### Computed formation energy, density and volume per atom of selected crystals that contain carbon

Below are the formation energy, density and volume per atom of 8 crystals that contain carbon. All values were calculated with rMS-RPBEl in VASP 6.6.1.

| crystal | structure | formation energy (eV/atom) | density (g/cm³) | volume per atom (Å³) |
|---|---|---|---|---|
| Sc2C | Fd-3m | −0.5191 | 3.12 | 18.10 |
| Ti2C | Fd-3m | −0.6962 | 4.43 | 13.45 |
| Ti2VC3 | Immm | −0.7724 | 5.17 | 9.78 |
| ZrTi2C3 | Immm | −0.8556 | 5.49 | 11.25 |
| Zr2C | Fd-3m | −0.7280 | 6.16 | 17.46 |
| HfTi2C3 | Immm | −0.9033 | 7.78 | 11.03 |
| Ti2TaC3 | Immm | −0.8682 | 8.21 | 10.54 |
| Ta2C | Fd-3m | −0.4576 | 14.98 | 13.82 |

Crystals with a higher formation energy mostly have a larger volume per atom as well. The tendency does not hold for Ti2VC3 and HfTi2C3. Although the formation energy of Ti2VC3 is higher (−0.7724 eV/atom against −0.9033 eV/atom), its volume per atom is smaller (9.78 Å³ against 11.03 Å³). The volume per atom of Sc2C, 18.10 Å³, is the largest value in the table, and that of Ti2VC3, 9.78 Å³, is the smallest.